Computed bulk modulus and elastic constant C13 for a set of crystals that contain molybdenum

The table lists the bulk modulus and elastic constant C13 of 19 crystals that contain molybdenum, calculated with PET-MAD-S 1.6 in UPET.

```
crystal              bulk modulus (GPa)  C13 (GPa)
TiMoSiC (R3m)                    179.50      132.0
Nb5MoP3C3 (P3m1)                 229.42      181.8
W3Mo2N5 (P-6m2)                  315.46      218.7
TiNb2MoN4 (P3m1)                 251.71      138.0
MoGeC2 (R3m)                     181.93      131.5
Ti3Mo3C2N4 (P3m1)                284.70      221.1
Ru2Mo2P3C (P3m1)                 226.35      174.5
Ti2MoSi2C5 (R3m)                 190.77      110.9
Nb2Mo2As3C (P3m1)                186.07      137.8
Sr2WMoO8 (I-4)                    74.59       48.9
VMo2N3 (R32)                     266.60      133.4
Hf2Mo3C5 (R-3m)                  269.90      174.6
TiPtMo2 (P4_2/mmc)               205.82      146.7
BaMo3Te3 (P6_3/m)                 43.71       26.8
BaMoGeO6 (P312)                  101.45       56.6
Hf2NbMo2C5 (I4/mmm)              255.81       98.7
Hf2MoCN2 (P3m1)                  227.70      147.7
Al3Mo4 (P6/mmm)                  184.78       72.6
ZrMoN2 (R-3m)                    248.05      196.3
```

Of all entries, W3Mo2N5 has the highest bulk modulus, at 315.46 GPa, and BaMo3Te3 the lowest, at 43.71 GPa. For most crystals in the table, a higher bulk modulus is accompanied by a higher elastic constant C13. Against this tendency, the elastic constant C13 of Hf2NbMo2C5 (98.7 GPa) is lower than that of TiPtMo2 (146.7 GPa), even though the bulk modulus of Hf2NbMo2C5 (255.81 GPa) is higher than that of TiPtMo2 (205.82 GPa). An additional exception is observed when VMo2N3 is compared with Ru2Mo2P3C. The bulk modulus of VMo2N3 is higher (266.60 GPa against 226.35 GPa), whereas its elastic constant C13 (133.4 GPa) is lower than that of Ru2Mo2P3C (174.5 GPa). The 6 crystals that contain nitrogen have a mean bulk modulus of 265.70 GPa, the remaining ones a mean of 179.24 GPa.